Crystals of space group I4/mcm: volume per atom and formation energy

For 14 crystals of space group I4/mcm, the table gives the volume per atom and formation energy that SevenNet 0.13.0 yields at the SevenNet-0 level. The formula alone fixes the mean atomic mass, so the calculations do not affect it.

\begin{tabular}{lrrr}
\hline
crystal & volume per atom (Å³) & formation energy (eV/atom) & mean atomic mass (u) \\
\hline
PbB2C2 & 12.691 & 0.2827 & 50.6 \\
CoSn2 & 18.584 & -0.0968 & 98.8 \\
Au2Sn & 21.939 & -0.1200 & 170.9 \\
In2Ni & 19.543 & -0.1551 & 96.1 \\
Ta2Ni & 15.797 & -0.2648 & 140.2 \\
Hf2Si & 18.775 & -0.7445 & 128.4 \\
ZnSnO3 & 12.238 & -1.2439 & 46.4 \\
CdCuF4 & 12.917 & -1.8372 & 42.0 \\
CsAgF3 & 19.033 & -1.8457 & 59.6 \\
SrSnO3 & 13.762 & -2.2538 & 50.9 \\
SrTaO3 & 13.458 & -2.8923 & 63.3 \\
SrTiO3 & 12.254 & -3.1846 & 36.7 \\
SrZrO3 & 14.387 & -3.2636 & 45.4 \\
SrHfO3 & 13.925 & -3.4254 & 62.8 \\
\hline
\end{tabular}

The volume per atom ranges from 12.238 Å³ for ZnSnO3 to 21.939 Å³ for Au2Sn. Crystals with a higher mean atomic mass mostly have a larger volume per atom as well. Ta2Ni and In2Ni run against this tendency: Ta2Ni has the higher mean atomic mass of the two (140.2 u against 96.1 u), yet its volume per atom, 15.797 Å³, is smaller than that of In2Ni, 19.543 Å³. The volume per atom in the series SrTiO3 12.254 Å³, SrZrO3 14.387 Å³, SrHfO3 13.925 Å³ rises at some steps and falls at others. The 6 crystals that contain oxygen have a mean volume per atom of 13.337 Å³, the others one of 17.410 Å³.